# Calculated net spin moment per atom and volume per atom for crystals of three elements

The table lists net spin moment per atom and volume per atom for 13 crystals of three elements, calculated with PBE+U in VASP 6.6.1.

| crystal | net moment per atom (μB) | volume per atom (Å³) |
|---|---|---|
| Sr3Ni10O17 (C2/m) | 0.12 | 11.5 |
| NiCu3O4 (Pmn2_1) | 0.13 | 11.6 |
| Eu3ScBi5 (Cmcm) | 0.78 | 31.7 |
| CaVO3 (Pnma) | 0.00 | 11.2 |
| Gd4Ru7Ge6 (Im-3m) | 1.63 | 17.6 |
| Eu2CoC4 (Ibam) | 1.98 | 15.5 |
| GdMg2Pt9 (P4/mbm) | 0.58 | 17.8 |
| Sr3Eu2Ga9 (R-3m) | 0.00 | 24.2 |
| EuNi8Ge3 (C2/c) | 0.58 | 13.3 |
| FeAu2F8 (P2_1/c) | 0.36 | 15.9 |
| Cs2EuAs5 (Cmc2_1) | 0.00 | 34.0 |
| GdCd2Ni4 (I4/mcm) | 1.01 | 16.6 |
| BaFe7O9 (Pmm2) | 0.23 | 12.1 |

- In this set, volume per atom does not follow net spin moment per atom in any clear way.
- The 5 crystals that contain europium have a mean volume per atom of 23.7 Å³, the rest 14.3 Å³.
- The volume per atom of Cs2EuAs5, 34.0 Å³, is the largest in the table. That of CaVO3, 11.2 Å³, is the smallest.